Calculations with PBEsol, performed in SIESTA 5.4.2, yield the maximum zone-centre phonon frequency without LO shift, density of states near the Fermi level and band gap of the 16 crystals that contain sodium listed below. The column of mean atomic masses does not derive from the calculations. It follows from the composition given by the formula. The band gaps obtained with PBEsol are, as a rule, underestimated relative to measurement.

```json
[
  {"crystal": "NaSb", "structure": "P4/mmm", "mean atomic mass (u)": 72, "max. phonon at Γ, no LO shift (cm⁻¹)": 182, "DOS within 0.2 eV of the Fermi level (states/eV per atom)": 0.314, "band gap (eV)": 0.00},
  {"crystal": "NaGe2", "structure": "CdI2 type", "mean atomic mass (u)": 56, "max. phonon at Γ, no LO shift (cm⁻¹)": 245, "DOS within 0.2 eV of the Fermi level (states/eV per atom)": 0.457, "band gap (eV)": 0.00},
  {"crystal": "NaScSn", "structure": "half-Heusler", "mean atomic mass (u)": 62, "max. phonon at Γ, no LO shift (cm⁻¹)": 259, "DOS within 0.2 eV of the Fermi level (states/eV per atom)": 0.233, "band gap (eV)": 0.00},
  {"crystal": "BaNa2NCl", "structure": "P4/mmm", "mean atomic mass (u)": 47, "max. phonon at Γ, no LO shift (cm⁻¹)": 385, "DOS within 0.2 eV of the Fermi level (states/eV per atom)": 0.272, "band gap (eV)": 0.00},
  {"crystal": "NaSn3", "structure": "Cu3Au type", "mean atomic mass (u)": 95, "max. phonon at Γ, no LO shift (cm⁻¹)": 174, "DOS within 0.2 eV of the Fermi level (states/eV per atom)": 0.424, "band gap (eV)": 0.00},
  {"crystal": "NaBi", "structure": "P4/mmm", "mean atomic mass (u)": 116, "max. phonon at Γ, no LO shift (cm⁻¹)": 168, "DOS within 0.2 eV of the Fermi level (states/eV per atom)": 0.386, "band gap (eV)": 0.00},
  {"crystal": "NaTi2SbC", "structure": "P4/mmm", "mean atomic mass (u)": 50, "max. phonon at Γ, no LO shift (cm⁻¹)": 557, "DOS within 0.2 eV of the Fermi level (states/eV per atom)": 0.810, "band gap (eV)": 0.00},
  {"crystal": "NaAu", "structure": "Fd-3m", "mean atomic mass (u)": 110, "max. phonon at Γ, no LO shift (cm⁻¹)": 225, "DOS within 0.2 eV of the Fermi level (states/eV per atom)": 0.304, "band gap (eV)": 0.00},
  {"crystal": "Na2GePbS4", "structure": "C2/m", "mean atomic mass (u)": 57, "max. phonon at Γ, no LO shift (cm⁻¹)": 266, "DOS within 0.2 eV of the Fermi level (states/eV per atom)": 0.380, "band gap (eV)": 0.00},
  {"crystal": "NaNiTe2", "structure": "C2/c", "mean atomic mass (u)": 84, "max. phonon at Γ, no LO shift (cm⁻¹)": 234, "DOS within 0.2 eV of the Fermi level (states/eV per atom)": 0.712, "band gap (eV)": 0.00},
  {"crystal": "NaIn2", "structure": "cubic Laves", "mean atomic mass (u)": 84, "max. phonon at Γ, no LO shift (cm⁻¹)": 185, "DOS within 0.2 eV of the Fermi level (states/eV per atom)": 0.455, "band gap (eV)": 0.00},
  {"crystal": "NaPb", "structure": "P4/mmm", "mean atomic mass (u)": 115, "max. phonon at Γ, no LO shift (cm⁻¹)": 168, "DOS within 0.2 eV of the Fermi level (states/eV per atom)": 0.449, "band gap (eV)": 0.00},
  {"crystal": "NaAg2", "structure": "cubic Laves", "mean atomic mass (u)": 80, "max. phonon at Γ, no LO shift (cm⁻¹)": 240, "DOS within 0.2 eV of the Fermi level (states/eV per atom)": 0.267, "band gap (eV)": 0.00},
  {"crystal": "NaAs", "structure": "P4/mmm", "mean atomic mass (u)": 49, "max. phonon at Γ, no LO shift (cm⁻¹)": 219, "DOS within 0.2 eV of the Fermi level (states/eV per atom)": 0.343, "band gap (eV)": 0.00},
  {"crystal": "NaLi2Pb", "structure": "Heusler", "mean atomic mass (u)": 61, "max. phonon at Γ, no LO shift (cm⁻¹)": 295, "DOS within 0.2 eV of the Fermi level (states/eV per atom)": 0.418, "band gap (eV)": 0.00},
  {"crystal": "BaNa2BrN", "structure": "P4/mmm", "mean atomic mass (u)": 55, "max. phonon at Γ, no LO shift (cm⁻¹)": 345, "DOS within 0.2 eV of the Fermi level (states/eV per atom)": 0.314, "band gap (eV)": 0.00}
]
```

Crystals with a higher mean atomic mass tend to have a lower maximum zone-centre phonon frequency without LO shift. Of NaScSn and NaAs, it is NaScSn that has the higher mean atomic mass (62 u, against 49 u for NaAs). Its maximum zone-centre phonon frequency without LO shift, however, is higher: 259 cm⁻¹ against 219 cm⁻¹. The tendency is also violated by NaAu relative to NaSb. With 110 u, the mean atomic mass of NaAu is higher than the 72 u of NaSb, whereas the maximum zone-centre phonon frequency without LO shift of NaAu is higher, at 225 cm⁻¹ against 182 cm⁻¹. For NaAs 219 cm⁻¹, NaSb 182 cm⁻¹, NaBi 168 cm⁻¹, in which one element moves down its group, each step brings a decrease in maximum zone-centre phonon frequency without LO shift.